Calculated elastic constant C11, mean nearest-neighbour distance, elastic constant C44 and elastic constant C13 for 14 crystals of space group P-6m2. Method PET-MAD-S 1.6, program UPET.

```
crystal    C11 (GPa)  mean nearest-neighbour distance (Å)  C44 (GPa)  C13 (GPa)
Na6BiAs        38.12                               3.0069        6.6       4.85
BaInPt         88.40                               2.9954       19.5      29.46
Hf7Nb2        198.61                               2.8983       38.6      44.14
Pt4GePb       164.87                               2.6687        7.9     113.12
Ca2Y2P2C      104.13                               2.6514       20.1      27.03
TaRuWC        451.28                               2.2925       85.1     203.07
TiAlWC        311.50                               2.2806      133.7      98.20
ZrHf2NbN4     480.41                               2.2373      156.9      86.98
NbVPC         363.94                               2.2326      189.4     144.03
Na2InBC2       35.84                               2.2300       26.0      11.13
TaW2CN2       487.63                               2.2015      170.1     169.44
Nb2Mo3N5      438.49                               2.1956      113.4     137.69
HfWN2         520.23                               2.1854      176.3     131.61
Al2CuSiN4     375.12                               1.8568      110.2     101.27
```

Of all entries, Na6BiAs has the largest mean nearest-neighbour distance and Al2CuSiN4 the smallest (3.0069 Å and 1.8568 Å). Crystals with a higher elastic constant C44 mostly have a smaller mean nearest-neighbour distance.

Exception: NbVPC has the higher elastic constant C44 (189.4 GPa vs 110.2 GPa for Al2CuSiN4), but its mean nearest-neighbour distance is larger (2.2326 Å vs 1.8568 Å). TiAlWC against Na2InBC2 is a further case. The elastic constant C44 of TiAlWC is higher (133.7 GPa against 26.0 GPa), while its mean nearest-neighbour distance, at 2.2806 Å, is larger than the 2.2300 Å found for Na2InBC2.

Calculations like these say nothing about whether each crystal can actually be made. Some of them exist only on paper.